For 14 crystals that contain nickel, the longitudinal speed of sound, shear modulus, Poisson's ratio and volume per atom were calculated with EAM using LAMMPS 22 Jul 2025 and are given below.

\begin{tabular}{lrrrrr}
\hline
crystal & structure & longitudinal speed of sound (km/s) & shear modulus (GPa) & Poisson's ratio & volume per atom (Å³) \\
\hline
FeNi2 & P-6m2 & 5.008 & 54 & 0.3303 & 11.2 \\
Co2NiCu & R3m & 5.302 & 68 & 0.3135 & 11.2 \\
Fe3Co3Ni2 & Pmmm & 5.084 & 51 & 0.3473 & 11.3 \\
Fe2Co2Ni & Imm2 & 4.996 & 46 & 0.3598 & 11.3 \\
FeNi2Cu & R3m & 5.106 & 60 & 0.3188 & 11.3 \\
NiCu3 & Cu3Au type & 4.900 & 61 & 0.3002 & 11.6 \\
Co6NiPd & Pmn2\_1 & 5.290 & 59 & 0.3509 & 11.7 \\
Ni3Ag2 & R-3m & 4.223 & 38 & 0.3555 & 13.8 \\
NiCuAgPd & Cm & 4.333 & 36 & 0.3807 & 14.0 \\
Al8Co3Ni & Pm-3m & 6.388 & 42 & 0.3386 & 14.9 \\
Al8CoNi3 & Pm-3m & 6.013 & 34 & 0.3564 & 14.9 \\
Al2Ni2CuAg5 & Pm & 4.441 & 35 & 0.3619 & 15.5 \\
Ta8Ni3Pt & P422 & 3.880 & 52 & 0.3604 & 16.0 \\
NiAg9 & P-6m2 & 3.835 & 32 & 0.3646 & 16.7 \\
\hline
\end{tabular}

Values of shear modulus extend from 32 GPa, calculated for NiAg9, up to 68 GPa, calculated for Co2NiCu. As a rule, crystals whose Poisson's ratio is higher have a lower shear modulus. An exception is formed by Ta8Ni3Pt and Ni3Ag2: Ta8Ni3Pt has the higher Poisson's ratio (0.3604 against 0.3555), yet its shear modulus is higher (52 GPa against 38 GPa). The mean shear modulus is 35 GPa among the 4 crystals that contain silver and 53 GPa among the others.